## Density and volume per atom for a set of crystals of the Cu3Au type

Calculated density and volume per atom are given for 7 crystals of the Cu3Au type, using PBEsol as implemented in the unnamed plane-wave code. No calculation enters the mean atomic mass, which is fixed by the formula.

| crystal | mean atomic mass (u) | density (g/cm³) | volume per atom (Å³) |
|---|---|---|---|
| TiB3 | 20.07 | 4.2 | 7.9 |
| TiSi3 | 33.03 | 4.0 | 13.7 |
| ZrSi3 | 43.87 | 4.7 | 15.4 |
| Sr3Zn | 82.06 | 3.5 | 38.7 |
| SrRu3 | 97.71 | 9.7 | 16.7 |
| Ba3Al | 109.74 | 4.5 | 40.3 |
| SnPt3 | 175.99 | 18.2 | 16.1 |

Across the set, volume per atom spans 7.9 Å³ (TiB3) to 40.3 Å³ (Ba3Al). The data show a tendency for volume per atom to be larger where mean atomic mass is higher. Compared with Sr3Zn, SnPt3 has a higher mean atomic mass (175.99 u versus 82.06 u) and yet a smaller volume per atom (16.1 Å³ versus 38.7 Å³).